# Shear modulus and density of crystals that contain gallium

Each row gives the calculated shear modulus and density of one of 6 crystals that contain gallium (PET-MAD-S 1.6, UPET 0.3.1).

```json
[
  {"crystal": "AlGaIn8As10 (Pm)", "shear modulus (GPa)": 26.70, "density (g/cm³)": 5.37},
  {"crystal": "GaInSe2 (R3m)", "shear modulus (GPa)": 15.87, "density (g/cm³)": 5.60},
  {"crystal": "GaAgTeSe (P3m1)", "shear modulus (GPa)": 11.15, "density (g/cm³)": 5.64},
  {"crystal": "Ga2Ag9Sn (P-3m1)", "shear modulus (GPa)": 16.92, "density (g/cm³)": 9.58},
  {"crystal": "GaP (rock salt)", "shear modulus (GPa)": 54.72, "density (g/cm³)": 5.01},
  {"crystal": "AlGaIn2B2As6 (Cm)", "shear modulus (GPa)": 46.53, "density (g/cm³)": 5.25}
]
```

The highest shear modulus belongs to GaP (54.72 GPa), the lowest to GaAgTeSe (11.15 GPa). In most pairs of crystals, the one with the higher density has the lower shear modulus. Compare Ga2Ag9Sn and GaInSe2: the density is 9.58 g/cm³ against 5.60 g/cm³, so higher for Ga2Ag9Sn, but the shear modulus of Ga2Ag9Sn, 16.92 GPa, is higher than the 15.87 GPa of GaInSe2.